Crystals of space group Cm: volume per atom, formation energy and density of states near the Fermi level

The table below lists the volume per atom, formation energy and density of states near the Fermi level of 14 crystals of space group Cm, calculated with PBE in Quantum ESPRESSO.

```
crystal	volume per atom (Å³)	formation energy (eV/atom)	DOS within 0.2 eV of the Fermi level (states/eV per atom)
MnFe5Co	11.43	0.028	0.95
MgCuO2	12.05	-1.457	0.68
Ni3Sn2Bi2	19.94	-0.076	0.52
NbW2Mo2	16.28	-0.057	0.47
Nb5VN3	13.07	-0.934	0.46
InAlSb2	25.98	0.043	0.44
HfNb2MoN4	10.78	-1.029	0.32
Cd2CuGeO4	14.63	-0.833	0.30
Ta3Si5Ge	15.02	-0.354	0.28
Ba2Ti2N3F3	15.12	-2.116	0.26
GePb2C	25.73	0.936	0.19
Si2GeC	15.19	0.194	0.12
W2MoSi5Ge	13.93	-0.306	0.11
Mo3Si5Ge	13.85	-0.421	0.10
```

For density of states near the Fermi level, the extremes are MnFe5Co with 0.95 states/eV per atom and Mo3Si5Ge with 0.10 states/eV per atom. In this set of crystals, the density of states near the Fermi level does not follow the volume per atom in any clear way. The 6 crystals that contain germanium have a mean density of states near the Fermi level of 0.18 states/eV per atom, while the others average 0.51 states/eV per atom.